# Crystals with the Heusler structure and their lattice parameter a and density

Below are 10 crystals with the Heusler structure. The columns give their lattice parameter a and density. These values come from LDA calculations in ABINIT.

```
crystal   a (Å)  density (g/cm³)
ZrGaNi2  5.9733              8.7
ZrNi2Sn  6.1717              9.2
VInFe2   5.8265              9.3
ZrInNi2  6.1676              9.2
MgInNi2  6.0197              7.8
NbWMo2   6.2939             12.5
TiNbMo2  6.2748              8.9
YInCu2   6.4575              8.2
MgInAg2  6.5547              8.4
HfZnAu2  6.4169             16.0
```

In this table, the lattice parameter a and the density show no clear relation.